### Computed c-axis lattice thermal conductivity at 300 K and elastic constant C11 across crystals that contain antimony

Using UPET with PET-OMAD-S, we obtained the c-axis lattice thermal conductivity at 300 K and elastic constant C11 of 13 crystals that contain antimony, listed below.

```
crystal      structure  c-axis lattice thermal conductivity at 300 K (W/(m K))  C11 (GPa)
Al3InSb2As2      P-4m2                                                      15       99.2
Al3Sb2As          P3m1                                                      24       97.9
Al5Sb4As           R3m                                                      21       97.8
AlGaSbAs           R3m                                                      23       97.3
Al2Ga4Sb3P3       P3m1                                                       7       97.1
Ga5Sb4As           R3m                                                      15       92.1
Al2GaSb3         I-4m2                                                      29       90.7
InAlSb2          P-4m2                                                      11       84.7
CaMg2Sb2         P-3m1                                                       4       78.4
AlGa2In2Sb5        R3m                                                       7       77.5
In5Sb4As           R3m                                                       8       74.7
AlIn4Sb5           R3m                                                       7       72.7
AlIn3Sb4          P3m1                                                       6       72.1
```

The c-axis lattice thermal conductivity at 300 K ranges from 4 W/(m K) for CaMg2Sb2 to 29 W/(m K) for Al2GaSb3. Crystals with a higher c-axis lattice thermal conductivity at 300 K tend to have a higher elastic constant C11 as well. The trend does not hold for Al2GaSb3 and Al3InSb2As2. Although Al2GaSb3 has the higher c-axis lattice thermal conductivity at 300 K (29 W/(m K) versus 15 W/(m K)), its elastic constant C11 of 90.7 GPa is lower than the 99.2 GPa of Al3InSb2As2. The mean c-axis lattice thermal conductivity at 300 K comes to 9 W/(m K) across the 6 crystals that contain indium, and to 18 W/(m K) across the others. The series Al5Sb4As 21 W/(m K), Ga5Sb4As 15 W/(m K), In5Sb4As 8 W/(m K) shows a c-axis lattice thermal conductivity at 300 K that decreases at every step down the group.

The calculations say nothing about whether each of these crystals can be made, and a few are so far only on paper.